# Crystals of two elements: density and volume per atom

The table holds calculated density and volume per atom. It covers 14 crystals of two elements. The method is PBE+D3(BJ)+SOC, and the program is VASP 6.6.1. Unlike the other columns, the mean atomic mass needs no calculation. It is fixed by the formula.

```
crystal    structure  density (g/cm³)  mean atomic mass (u)  volume per atom (Å³)
HgPb         WC type           12.384                203.89                  27.3
CdPb         WC type            9.929                159.81                  26.7
ZnPb         WC type            9.384                136.29                  24.1
CuSn       NiAs type            8.204                 91.13                  18.4
LiPb         WC type            7.866                107.07                  22.6
MgPb         WC type            7.412                115.75                  25.9
AgI        rock salt            7.108                117.39                  27.4
AgBr       rock salt            6.638                 93.89                  23.5
CdTe     zinc blende            5.737                120.00                  34.7
InSb     zinc blende            5.600                118.29                  35.1
CdSe     zinc blende            5.537                 95.69                  28.7
SnC3           P-6m2            4.085                 38.69                  15.7
GeC3           P-6m2            3.366                 27.17                  13.4
SiC3           P-6m2            2.165                 16.03                  12.3
```

The density ranges from 2.165 g/cm³ for SiC3 to 12.384 g/cm³ for HgPb. Where the density is higher, the mean atomic mass is usually higher too. Compare CuSn with InSb. The density of CuSn, 8.204 g/cm³, is higher than the 5.600 g/cm³ of InSb. The mean atomic mass of CuSn, 91.13 u, is lower than the 118.29 u of InSb. This goes against the tendency. Density equals mean atomic mass over volume per atom. The atoms of InSb are heavier than those of CuSn. They also take up more room, at 35.1 Å³ against 18.4 Å³. The volume wins, so InSb is the less dense crystal.